**Calculated density of states near the Fermi level, outward shift of the neighbours and defect formation energy for point defects in crystals that contain titanium**

The values in the table are computed ones: the density of states near the Fermi level, outward shift of the neighbours and defect formation energy of 12 point defects in crystals that contain titanium, from r2SCAN runs in the unnamed code.

```
crystal      crystal structure                                              defect  DOS within 0.4 eV of the Fermi level (states/eV per atom)  mean outward shift of neighbours (Å)  defect formation energy (eV)
TiW                     P2_1/m                         W vacancy, cell of 31 atoms                                                        1.1                                -0.037                         3.229
Ti8Si5Ge3                 P2/m          Si vacancy (site 4 of 4), cell of 31 atoms                                                        0.6                                -0.016                         2.000
Ti2InN                P6_3/mmc                         N vacancy, cell of 31 atoms                                                        0.6                                 0.040                         4.837
Ti2NiPtSi2              Pmn2_1  Pt-on-Ti antisite (11-fold site), cell of 24 atoms                                                        0.5                                 0.005                         1.725
Ti2NbSi2                P4/mbm                 Nb-on-Ti antisite, cell of 30 atoms                                                        0.4                                 0.024                         0.099
ZrTiNbN3                  Imm2           N vacancy (site 1 of 3), cell of 29 atoms                                                        0.4                                 0.034                         2.822
Zr3TiPt4Si4                 Pm   Si-on-Pt antisite (site 1 of 4), cell of 24 atoms                                                        0.4                                -0.016                         2.423
TiNbSi4                   Amm2                 Nb-on-Ti antisite, cell of 30 atoms                                                        0.4                                 0.029                         0.555
Zr2Ti3N5                  R-3m   Zr-on-Ti antisite (site 1 of 2), cell of 40 atoms                                                        0.4                                 0.061                         0.164
TiNbGe4                   F222         Ge vacancy (14-fold site), cell of 35 atoms                                                        0.3                                -0.059                         1.069
ZrHfTi2N4                 C2/m                        Hf vacancy, cell of 31 atoms                                                        0.3                                 0.080                         2.083
TiNbC2                  P4/mmm                        Ti vacancy, cell of 31 atoms                                                        0.3                                 0.088                         6.614
```

The highest defect formation energy belongs to the Ti vacancy in TiNbC2 (6.614 eV), the lowest defect formation energy to the Nb-on-Ti antisite in Ti2NbSi2 (0.099 eV). Knowing the defect formation energy of a crystal in this table tells you little about its outward shift of the neighbours.